### Maximum shift of a host atom and outward shift of the neighbours across point defects in crystals that contain germanium

For 9 point defects in crystals that contain germanium, the maximum shift of a host atom and outward shift of the neighbours given here were computed with Tersoff, using LAMMPS.

```
crystal  crystal structure                                                       defect  max. shift of a host atom (Å)  mean outward shift of neighbours (Å)
SiGe7                 C2/m            Si-on-Ge antisite (site 5 of 5), cell of 32 atoms                          0.034                                −0.031
Si5Ge3                Cmm2  Si-on-Ge antisite (next to 1 Ge and 3 Si), cell of 32 atoms                          0.035                                −0.034
Si13Ge3                 Pm          Ge-on-Si antisite (site 12 of 13), cell of 32 atoms                          0.036                                 0.031
Si11Ge5                 Pm            Si-on-Ge antisite (site 2 of 5), cell of 32 atoms                          0.036                                −0.030
SiGe3                 R-3m                   Ge vacancy (site 3 of 3), cell of 31 atoms                          0.107                                 0.077
Si2Ge                   Pm                   Ge vacancy (site 2 of 4), cell of 23 atoms                          0.213                                 0.168
SiGe                P6_3mc                   Ge vacancy (site 2 of 2), cell of 31 atoms                          0.234                                 0.099
Si5Ge7                P3m1                   Ge vacancy (site 4 of 7), cell of 47 atoms                          0.245                                 0.107
Si15Ge                  Cm                  Si vacancy (site 3 of 15), cell of 47 atoms                          0.429                                 0.305
```

The largest outward shift of the neighbours in the set belongs to the Si vacancy in Si15Ge (0.305 Å), and the smallest belongs to the Si-on-Ge antisite in Si5Ge3 (−0.034 Å). The maximum shift of a host atom and the outward shift of the neighbours move largely in step, and a larger outward shift of the neighbours is found mostly among the crystals whose maximum shift of a host atom is larger. Among the crystals that break the pattern are the Si-on-Ge antisite in Si5Ge3 and the Si-on-Ge antisite in SiGe7, where a larger maximum shift of a host atom for the Si-on-Ge antisite in Si5Ge3 (0.035 Å against 0.034 Å) goes with a smaller outward shift of the neighbours (−0.034 Å against −0.031 Å).